I calculated Drude plasma energy, bulk modulus, Young's modulus and elastic constant C44 for 10 crystals of space group I4/mmm that contain nitrogen with r2SCAN, using the unnamed code. The results are collected in the table below.

```
crystal   Drude plasma energy (eV)  bulk modulus (GPa)  Young's modulus (GPa)  C44 (GPa)
Ti2MoN3                       6.98               313.4                 368.29       89.1
Zr2HfN3                       7.22               266.1                 396.35      126.6
Nb3CN2                        7.98               290.0                 420.67      116.8
Zr3CN2                        6.50               251.7                 427.29      159.9
Zr2HfCN2                      6.79               257.7                 444.50      164.2
HfTi2N3                       6.66               278.0                 445.48      149.7
Ti2MoCN2                      6.38               308.8                 468.51      146.5
HfTi2CN2                      6.23               269.4                 475.48      188.6
Ti2NbCN2                      6.47               298.1                 499.31      176.0
Ti2VCN2                       5.75               296.5                 500.25      180.3
```

The largest value of Drude plasma energy in this set, 7.98 eV, is that of Nb3CN2. The smallest, 5.75 eV, is that of Ti2VCN2. Sorting by Drude plasma energy shows a tendency: the crystals with a higher Drude plasma energy mostly have a lower Young's modulus. An exception is Nb3CN2: its Drude plasma energy (7.98 eV) is higher than that of Ti2MoN3 (6.98 eV), yet its Young's modulus (420.67 GPa) is higher than that of Ti2MoN3 (368.29 GPa).